This screening covers 19 crystals that contain indium. For each crystal, the formation energy and volume per atom were computed at the PBEsol level using the unnamed code.

```
crystal,structure,formation energy (eV/atom),volume per atom (Å³)
InGe,CsCl type,0.1931,21.82
In2AsN,P3m1,0.1359,21.22
AlIn,Pm,0.1306,21.25
Ta7In,Im-3m,0.0650,17.90
In3P2N,P3m1,0.0153,21.90
InAg,C2/m,0.0076,20.08
Li4ZnIn2Co,R3m,-0.1434,15.20
La6MgIn,P4/mmm,-0.1725,31.13
In7As6P,R3m,-0.1906,27.79
AlIn6As7,Cm,-0.2233,27.35
In3Au2Sn,R-3m,-0.2369,23.64
YGa6InN8,C2/m,-0.2369,10.61
In2BiBr,Imm2,-0.2773,30.05
Al3InAs3P,Pm,-0.3793,23.39
Al5In3P8,Cm,-0.4278,22.14
Ga3In5Pt4,P-43m,-0.4769,20.05
Sr2NbInS6,Pmm2,-1.2277,25.07
Y2Sc2InN5,C2/m,-1.4809,12.73
MnIn2O4,spinel,-1.5236,13.04
```

The volume per atom of La6MgIn is the largest in this set, at 31.13 Å³. At the other end, YGa6InN8 has a volume per atom of 10.61 Å³. The data give no sign of a systematic connection between volume per atom and formation energy. The mean volume per atom is 16.61 Å³ for the 4 crystals that contain nitrogen. It is 22.66 Å³ for all other crystals listed.